For 14 crystals that contain tin, I give the minimum direct gaps below. These are calculated values, obtained with HSE06@PBE as implemented in GPAW. The geometries come from an earlier relaxation with r2SCAN+rVV10. The mean atomic mass is not a calculated result. It follows directly from the formula.

| crystal | structure | mean atomic mass (u) | minimum direct gap (eV) |
|---|---|---|---|
| SnPBr | P3m1 | 76.5 | 1.764 |
| SnPbO2 | Pmma | 89.5 | 0.890 |
| SnBiSbTe4 | C2/m | 137.1 | 0.640 |
| HfSnO3 | R-3 | 69.0 | 4.125 |
| MgSnS2 | P4/nmm | 51.8 | 1.693 |
| Ba2GeSnF8 | P4mm | 51.5 | 4.471 |
| PbSnS2 | Amm2 | 97.5 | 1.274 |
| NbSn2BiO6 | R3 | 63.5 | 3.449 |
| Ge2Sn2Se3S | Pm | 81.5 | 1.500 |
| SnPbF4 | C222_1 | 67.0 | 4.054 |
| Sn2OF2 | C2/m | 58.3 | 3.203 |
| GeSnSe2 | Pm | 87.3 | 1.353 |
| GeSnSeS | P2_1/m | 75.6 | 1.536 |
| MgSnO2 | P4mm | 43.8 | 2.915 |

The minimum direct gap is largest for Ba2GeSnF8 and smallest for SnBiSbTe4, at 4.471 eV and 0.640 eV respectively. Crystals with a larger minimum direct gap mostly have a lower mean atomic mass, though not in every case. I note an exception in HfSnO3 and MgSnS2. The minimum direct gap is 4.125 eV for HfSnO3 and 1.693 eV for MgSnS2, and the mean atomic mass is 69.0 u and 51.8 u, so the mean atomic mass of HfSnO3 is higher. For the 3 entries that contain fluorine, the mean minimum direct gap comes to 3.909 eV. For the others it is 1.922 eV.